The table holds calculated minimum direct gaps of 17 crystals that contain bromine. Method: HSE06@PBE. Program: GPAW. These calculations start from structures relaxed with another method, r2SCAN. The mean atomic mass follows directly from the formula. It was not calculated.

| crystal | structure | minimum direct gap (eV) | mean atomic mass (u) |
|---|---|---|---|
| Cs4CdPb3Br12 | Im-3m | 3.017 | 111.22 |
| Cs4CaPb3Br12 | Im-3m | 3.030 | 107.61 |
| PbBrCl | Cmmm | 3.572 | 107.52 |
| KPb2Br5 | I4/mcm | 3.940 | 106.63 |
| CsSnBr3 | cubic perovskite | 0.785 | 98.27 |
| NaAuBr2 | R-3m | 2.005 | 94.94 |
| Cs2SnPbBr2Cl4 | I4/mmm | 1.609 | 89.33 |
| K2PtBr4 | P4/mmm | 2.780 | 84.70 |
| KLiSn4Br10 | I422 | 3.234 | 82.49 |
| K2TeBr6 | P4/mnc | 3.120 | 76.14 |
| Cs2Sn2BrCl5 | I4/mmm | 1.117 | 76.04 |
| KGe2Br5 | I4/mcm | 3.056 | 72.98 |
| Li2AgSbBr6 | Fm-3m | 2.713 | 72.29 |
| CaBr2 | rutile | 5.686 | 66.63 |
| K3SiBr7 | P4/mbm | 2.983 | 64.06 |
| CaLiBr3 | cubic perovskite | 4.354 | 57.35 |
| K4Br2O | I4/mmm | 2.482 | 47.46 |

CaBr2 has the largest minimum direct gap in the table, 5.686 eV. The smallest minimum direct gap belongs to CsSnBr3, with 0.785 eV. Here the minimum direct gap says little about the mean atomic mass. No clear trend is seen. Compare Cs4CdPb3Br12 and KGe2Br5. The minimum direct gap is 3.017 eV and 3.056 eV, nearly equal. The mean atomic mass is 111.22 u and 72.98 u, clearly different.